Here are 9 sheets that contain antimony. Their electron affinity and minimum direct gap were calculated with r2SCAN in VASP. All structures had been relaxed with PBE+D3(BJ) before these runs.

| crystal | form | electron affinity (eV) | minimum direct gap (eV) |
|---|---|---|---|
| SbBr3 | 4 layers | 4.21 | 2.52 |
| Sb2Se3 | 2 layers | 4.18 | 1.11 |
| BiSbS3 | 2 layers | 5.11 | 0.89 |
| BiSb3Te2Se4 | 2 layers | 4.64 | 0.70 |
| Bi2Sb4Te6Se3 | 2 layers | 4.34 | 0.64 |
| Sb2Te3 | parallel, Te over Sb | 4.10 | 0.63 |
| BiSb3Te6 | 2 layers | 4.22 | 0.57 |
| Sb2S3 | 3 layers | 5.06 | 0.52 |
| Sb4Te5Se | 2 layers | 4.27 | 0.52 |

The electron affinity ranges from 4.10 eV for Sb2Te3 to 5.11 eV for BiSbS3. There is no clear relation between the electron affinity and the minimum direct gap in this table.